Ionisation energy, band gap and surface energy of films that contain indium

We calculated the ionisation energy, band gap and surface energy of 14 films that contain indium with PBEsol. The calculations were run in VASP 6.6.1. The results are in the table.

| crystal | crystal structure | film | ionisation energy (eV) | band gap (eV) | surface energy (J/m²) |
|---|---|---|---|---|---|
| Sc3InN4(11-20) | R-3m | 8.0 Å | 3.761 | 0.47 | 2.572 |
| ScInN2(11-20) | R-3m | 6.5 Å | 4.308 | 0.40 | 2.098 |
| YAlInN3(11-20) | P3m1 | 9.7 Å | 3.800 | 0.51 | 1.702 |
| MgTiIn2N4(11-20) | P-6m2 | 3.5 Å | 4.193 | 0.66 | 1.448 |
| GaIn2N3(11-20) | P3m1 | 3.4 Å | 5.550 | 1.35 | 1.176 |
| Al2In2AsN3(010) | Cm | 8.8 Å | 5.024 | 0.58 | 0.877 |
| GaIn2P3(100) | Imm2 | 8.1 Å | 5.260 | 1.24 | 0.705 |
| In2PN(110) | Pmc2_1 | 10.0 Å | 5.255 | 0.68 | 0.683 |
| In2TeC(11-20) | R3m | 5.9 Å | 4.661 | 0.32 | 0.649 |
| Al2In3Sb4As(11-20) | R3m | 6.7 Å | 4.849 | 0.18 | 0.493 |
| GaInS2(100) | Pmn2_1 | 7.6 Å | 5.778 | 1.04 | 0.458 |
| KInS2(110) | I-42d | 10.1 Å | 5.309 | 2.17 | 0.391 |
| GaInSb2(100) | Pmn2_1 | 4.4 Å | 5.060 | 1.28 | 0.381 |
| InS(001) | Pnnm | 7.9 Å | 5.556 | 1.23 | 0.371 |

KInS2(110) has the largest band gap in the table, at 2.17 eV. Al2In3Sb4As(11-20) has the smallest band gap, at 0.18 eV. The ionisation energy and the band gap tend to rise together. A crystal with a higher ionisation energy usually has a larger band gap too. The trend does not hold for Al2In3Sb4As(11-20) and YAlInN3(11-20). Al2In3Sb4As(11-20) has an ionisation energy of 4.849 eV and YAlInN3(11-20) one of 3.800 eV. Still, the band gap of Al2In3Sb4As(11-20) is smaller: 0.18 eV against 0.51 eV.